Values of degree of spin polarisation near the Fermi level, net spin moment per atom and density of states near the Fermi level for crystals that contain manganese

The 8 crystals that contain manganese below are listed with their degree of spin polarisation near the Fermi level, net spin moment per atom and density of states near the Fermi level, computed by PW91 in SIESTA. All calculations use structures previously relaxed with PBEsol.

```
crystal       structure  degree of spin polarisation (%)  net moment per atom (μB)  DOS within 0.2 eV of the Fermi level (states/eV per atom)
Mn2CoNiSb2          R3m                            90.56                      1.17                                                       0.37
Mn4CdP4S         I4/mmm                            38.57                      1.22                                                       0.59
Mn2Cu2AsP          P4mm                            16.58                      0.81                                                       0.63
VMnC2              Amm2                            28.69                      0.17                                                       0.65
MnFe2CoNi4         Pmmm                            45.82                      1.65                                                       0.69
Mn3GaC            Pm-3m                            39.29                      0.82                                                       0.74
Mn3Sn          P6_3/mmc                             0.90                      1.29                                                       0.84
ZrMn2       cubic Laves                            41.05                      0.50                                                       1.02
```

Extremes of density of states near the Fermi level: maximum 1.02 states/eV per atom (ZrMn2), minimum 0.37 states/eV per atom (Mn2CoNiSb2). Within this set, the degree of spin polarisation near the Fermi level gives no useful indication of the density of states near the Fermi level.